Calculated band gaps of crystals that contain boron

The following table reports calculated band gaps for 11 crystals that contain boron, obtained with revPBE in GPAW. The structures entering the calculations were taken from an earlier relaxation with PBE. Unlike the other columns, the mean atomic mass does not result from the calculations and is obtained from the formula alone.

| crystal | structure | band gap (eV) | mean atomic mass (u) |
|---|---|---|---|
| AlGaBN3 | P3m1 | 3.0 | 24.92 |
| ScGaBN3 | P3m1 | 2.4 | 27.92 |
| BP | zinc blende | 1.4 | 20.89 |
| Ta3B3N8 | Pm | 0.9 | 49.10 |
| B2PN | P-4m2 | 0.6 | 16.65 |
| V3B3N8 | Pm | 0.3 | 21.24 |
| InBP2 | P-4m2 | 0.2 | 46.89 |
| TaB2 | P6/mmm | 0.0 | 67.52 |
| Al3B5C | Amm2 | 0.0 | 16.33 |
| MnB | Pnma | 0.0 | 32.87 |
| ScCo3B2 | P6/mmm | 0.0 | 40.56 |

A mean band gap of 1.4 eV is found for the 5 crystals that contain nitrogen, and one of 0.3 eV for all others. Across the crystals listed, the band gap gives no reliable indication of the mean atomic mass.